## Calculated elastic constant C44, elastic constant C11 and minimum optical phonon frequency for crystals of space group P4/nmm

The table lists 9 crystals of space group P4/nmm. For each, it gives the elastic constant C44, elastic constant C11 and minimum optical phonon frequency. All values were calculated with r2SCAN in the unnamed code.

```json
[
  {"crystal": "LaRuC", "C44 (GPa)": 11.63, "C11 (GPa)": 141.46, "min. optical phonon at Γ (cm⁻¹)": 41},
  {"crystal": "NaLiTe", "C44 (GPa)": 15.72, "C11 (GPa)": 54.10, "min. optical phonon at Γ (cm⁻¹)": 72},
  {"crystal": "LiMgSb", "C44 (GPa)": 36.49, "C11 (GPa)": 87.74, "min. optical phonon at Γ (cm⁻¹)": 75},
  {"crystal": "ZrSnTe", "C44 (GPa)": 54.91, "C11 (GPa)": 152.03, "min. optical phonon at Γ (cm⁻¹)": 78},
  {"crystal": "YTiSn", "C44 (GPa)": 43.36, "C11 (GPa)": 119.13, "min. optical phonon at Γ (cm⁻¹)": 86},
  {"crystal": "TaRuGe", "C44 (GPa)": 54.06, "C11 (GPa)": 237.95, "min. optical phonon at Γ (cm⁻¹)": 96},
  {"crystal": "RuSiGe", "C44 (GPa)": 73.15, "C11 (GPa)": 263.17, "min. optical phonon at Γ (cm⁻¹)": 117},
  {"crystal": "ZrAg", "C44 (GPa)": 72.06, "C11 (GPa)": 158.94, "min. optical phonon at Γ (cm⁻¹)": 125},
  {"crystal": "ZrVN", "C44 (GPa)": 136.46, "C11 (GPa)": 405.38, "min. optical phonon at Γ (cm⁻¹)": 174}
]
```

ZrVN has the highest elastic constant C11 in the table, at 405.38 GPa. NaLiTe has the lowest, at 54.10 GPa. There is a trend here. Where the elastic constant C11 is higher, the elastic constant C44 is mostly higher as well. An exception is LaRuC compared with LiMgSb. Its elastic constant C11 is higher: 141.46 GPa versus 87.74 GPa. Its elastic constant C44 is lower: 11.63 GPa versus 36.49 GPa.